On the band gap, electron affinity and ionisation energy of films that contain germanium

The table lists the band gap, electron affinity and ionisation energy of 6 films that contain germanium, calculated with PBE+rVV10L in VASP. The geometries used here came from an earlier relaxation with PBEsol.

| crystal | crystal structure | film | band gap (eV) | electron affinity (eV) | ionisation energy (eV) |
|---|---|---|---|---|---|
| BeGeAs2(11-20) | R3m | 3.8 Å | 0.9 | 4.418 | 5.311 |
| SiGe3Sn2(100) | Imm2 | 8.3 Å, H-capped | 0.4 | 3.961 | 4.405 |
| ZrGeO4(001) | I4_1/a | 10.5 Å | 3.9 | 3.690 | 7.543 |
| Ge2Sb2Te5(010) | Cm | 6.0 Å | 0.5 | 3.809 | 4.318 |
| MgGeO3(0001) | R-3 | 4.6 Å | 3.2 | 1.850 | 5.036 |
| GeO2(001) | rutile | 4.3 Å | 0.6 | 6.303 | 6.860 |

At the top of the range in ionisation energy stood ZrGeO4(001) with 7.543 eV, and at the bottom Ge2Sb2Te5(010) with 4.318 eV. A larger band gap tended to go with a higher ionisation energy. MgGeO3(0001) and GeO2(001) went against this. MgGeO3(0001) had the larger band gap, 3.2 eV against 0.6 eV, but its ionisation energy, 5.036 eV, was lower than the 6.860 eV of GeO2(001). Across the table, the 3 crystals that contain oxygen had a mean ionisation energy of 6.480 eV, and the others one of 4.678 eV.